**Crystals that contain arsenic: volume per atom and net spin moment per atom**

The volume per atom and net spin moment per atom in this table come from PBE calculations in VASP and cover 12 crystals that contain arsenic. The mean atomic mass needs no calculation and follows directly from each formula.

| crystal | structure | volume per atom (Å³) | net moment per atom (μB) | mean atomic mass (u) |
|---|---|---|---|---|
| LiVAsO5 | Pnma | 11.9 | 0.125 | 27 |
| V5B2As | I4/mcm | 11.4 | 0.000 | 44 |
| BaCo2SbAsO8 | R3 | 14.5 | 0.462 | 45 |
| MgV6As3P | P-6m2 | 14.8 | 0.001 | 53 |
| Mn3Ni20As6 | Fm-3m | 12.7 | 0.494 | 62 |
| RbCaNi4As4 | P4/mmm | 19.3 | 0.000 | 66 |
| Sr2Mn6As5 | I4/mmm | 19.9 | 0.000 | 68 |
| La2Mn3Cu9As7 | Pm | 16.4 | 0.220 | 73 |
| VRhAs | Pnma | 14.7 | 0.000 | 76 |
| CoPd2As | Pnma | 14.6 | 0.000 | 87 |
| EuPdRuAs2 | P4/nmm | 19.1 | 1.357 | 102 |
| HoAs | rock salt | 24.8 | 1.922 | 120 |

I see a general tendency for a higher mean atomic mass to go with a larger volume per atom. One exception is CoPd2As: its mean atomic mass is higher than that of RbCaNi4As4 (87 u against 66 u), yet its volume per atom is smaller (14.6 Å³ against 19.3 Å³). The 4 crystals that contain vanadium have a mean volume per atom of 13.2 Å³. The others average 17.7 Å³. The largest volume per atom in the table belongs to HoAs (24.8 Å³), the smallest to V5B2As (11.4 Å³). PBE tends to give slightly large volumes. The densities are therefore usually slightly too low. Calculations of this kind don't show whether all of these crystals can be made. Some of them exist only on paper.